# Comparing formation energy, mean nearest-neighbour distance and density among crystals that contain aluminium

The following table gives calculated values for the formation energy, mean nearest-neighbour distance and density of 13 crystals that contain aluminium. The calculations were carried out in UPET 0.3.1 with PET-MAD-S 1.6. We should point out that the mean atomic mass is simply obtained from the formula and was not calculated.

```
crystal	structure	formation energy (eV/atom)	mean nearest-neighbour distance (Å)	mean atomic mass (u)	density (g/cm³)
Al5In3N8	P3m1	-0.964	1.941	37	5.0
AlB5As2P4	P3m1	-0.174	1.969	30	3.6
ZnAlGaSe4	I-4	-0.889	2.416	68	4.7
Al3Ga2InP6	P31m	-0.593	2.380	43	3.4
LuSc2AlN4	I-4m2	-1.873	2.154	43	6.5
Al4SbAs2P	Pm	-0.520	2.454	51	3.6
Al2In4Sb5P	P3m1	-0.239	2.674	96	5.1
ScAl4InN6	Cm	-1.427	1.931	29	4.2
Nb3Al	Pm-3n	-0.230	2.674	76	7.2
Al4SbP3	R3m	-0.553	2.403	40	3.0
Al4SbAs3	Pmm2	-0.503	2.491	57	3.9
NaAlPt3	P6/mmm	-0.641	2.603	127	12.3
Sc3Al2InN6	Amm2	-1.493	2.010	32	4.3
```

The table suggests a connection between mean atomic mass and mean nearest-neighbour distance. Crystals with a higher mean atomic mass usually show a larger mean nearest-neighbour distance as well. The trend does not hold for LuSc2AlN4 and Al4SbP3. Although the mean atomic mass of LuSc2AlN4 is higher (43 u compared with 40 u), its mean nearest-neighbour distance of 2.154 Å is smaller than the 2.403 Å of Al4SbP3.